The table below gathers 8 films with (11-20) faces and gives their electron affinity and minimum direct gap, all calculated with PBE in VASP.

<table>
<tr><th>crystal</th><th>crystal structure</th><th>film</th><th>electron affinity (eV)</th><th>minimum direct gap (eV)</th></tr>
<tr><td>Al2O3(11-20)</td><td>R-3c</td><td>7.2 Å</td><td>3.7</td><td>3.2</td></tr>
<tr><td>Si5Ge(11-20)</td><td>P3m1</td><td>7.8 Å, H-capped</td><td>3.5</td><td>1.2</td></tr>
<tr><td>CuAgBr2(11-20)</td><td>R3m</td><td>4.2 Å</td><td>3.7</td><td>1.3</td></tr>
<tr><td>ZnHgBiBr(11-20)</td><td>P3m1</td><td>4.7 Å</td><td>3.8</td><td>1.6</td></tr>
<tr><td>AlIn2As3(11-20)</td><td>P3m1</td><td>6.4 Å</td><td>4.5</td><td>0.8</td></tr>
<tr><td>Ga3InP4(11-20)</td><td>P3m1</td><td>5.9 Å</td><td>4.4</td><td>1.2</td></tr>
<tr><td>Pb4TeSeS2(11-20)</td><td>R3m</td><td>6.6 Å</td><td>3.9</td><td>0.9</td></tr>
<tr><td>ZnS(11-20)</td><td>wurtzite</td><td>3.8 Å</td><td>3.2</td><td>3.1</td></tr>
</table>

- There is a general trend linking the two properties. Crystals whose minimum direct gap is larger mostly have an electron affinity that is smaller.
- The trend does not always hold. ZnHgBiBr(11-20) has a larger minimum direct gap than Si5Ge(11-20) (1.6 eV against 1.2 eV), yet its electron affinity is larger: 3.8 eV compared with 3.5 eV.
- AlIn2As3(11-20) has the smallest minimum direct gap in the table (0.8 eV), and Al2O3(11-20) the largest (3.2 eV).